## Table of outward shift of the neighbours and gap between filled and empty levels for point defects in crystals that contain gallium

None of the values in this table are measured. The outward shift of the neighbours and gap between filled and empty levels of these 8 point defects in crystals that contain gallium come from r2SCAN calculations carried out in the unnamed plane-wave code.

```
crystal     crystal structure                                                defect  mean outward shift of neighbours (Å)  gap between filled and empty levels (eV)
Sc3GaN4                P4/mmm   N vacancy (next to 4 Ga and 2 Sc), cell of 31 atoms                                 0.039                                      0.00
Al2GaIn2P5                R3m     In-on-Al antisite (site 1 of 2), cell of 30 atoms                                 0.142                                      1.52
Al4GaP5                  Imm2      P-on-Al antisite (site 2 of 2), cell of 30 atoms                                 0.042                                      0.21
Sc2GaInO6                  R3            Sc vacancy (site 2 of 2), cell of 39 atoms                                 0.194                                      0.52
Al4GaSb5                 Imm2                   Sb-on-Ga antisite, cell of 50 atoms                                 0.283                                      0.63
AlGa2InAs4              P-4m2  As vacancy (next to 2 Ga and 2 In), cell of 63 atoms                                −0.207                                      0.02
GaBO3                    R-3c                    Ga-on-B antisite, cell of 40 atoms                                 0.265                                      4.72
GaInAsP                  Pmm2                          As vacancy, cell of 31 atoms                                −0.176                                      0.00
```

In most cases, going to a crystal with a larger gap between filled and empty levels also brings a larger outward shift of the neighbours. A counterexample is the As vacancy in AlGa2InAs4, which has a larger gap between filled and empty levels than the N vacancy in Sc3GaN4 (0.02 eV against 0.00 eV) and still an outward shift of the neighbours that is smaller (−0.207 Å against 0.039 Å).